The longitudinal speed of sound, shear modulus and bulk modulus reported here for 17 crystals of three elements are calculated values. I obtained them with SG4, as implemented in VASP 6.6.1, and list them in the table.

```
crystal,structure,longitudinal speed of sound (km/s),shear modulus (GPa),bulk modulus (GPa)
Hg3PbTe4,P-43m,2.40,4,36
Ga2TeSe2,I4_1md,2.95,16,22
Hg2SeS,P-4m2,3.06,14,55
SnPb3Te4,Pm-3m,3.25,28,47
Ga2TeS2,I4_1md,3.46,20,26
Ga2In5Sb7,R3m,3.57,21,45
AlAgTe2,P-4m2,3.60,15,50
Ba2Cu2O3,C2/m,3.72,18,49
Ga3InSb4,P-43m,3.82,25,49
ScCuSe2,I-42d,3.93,5,65
AlCuTe2,Pmn2_1,3.99,22,56
Sc2ZnGa,P4/mmm,5.40,49,85
HfCdN2,I4_1/amd,5.47,94,193
BaGeO3,cubic perovskite,6.64,117,161
BaZrO3,cubic perovskite,6.82,98,162
MgGa2O4,spinel,7.34,77,176
CaGeO3,cubic perovskite,8.36,125,190
```

Crystals with a higher bulk modulus tend to have a higher longitudinal speed of sound as well, although the trend is not strict. This does not hold for Hg2SeS and Ga2In5Sb7. Although Hg2SeS has the higher bulk modulus (55 GPa against 45 GPa), its longitudinal speed of sound (3.06 km/s) is lower than that of Ga2In5Sb7 (3.57 km/s). I find a clear difference in longitudinal speed of sound between HfCdN2 and CaGeO3, 5.47 km/s against 8.36 km/s, even though their bulk moduli are close at 193 GPa and 190 GPa. In this set, the longitudinal speed of sound is highest for CaGeO3 and lowest for Hg3PbTe4, at 8.36 km/s and 2.40 km/s respectively. The mean longitudinal speed of sound is 6.58 km/s among the 5 crystals that contain oxygen and 3.74 km/s among those that do not.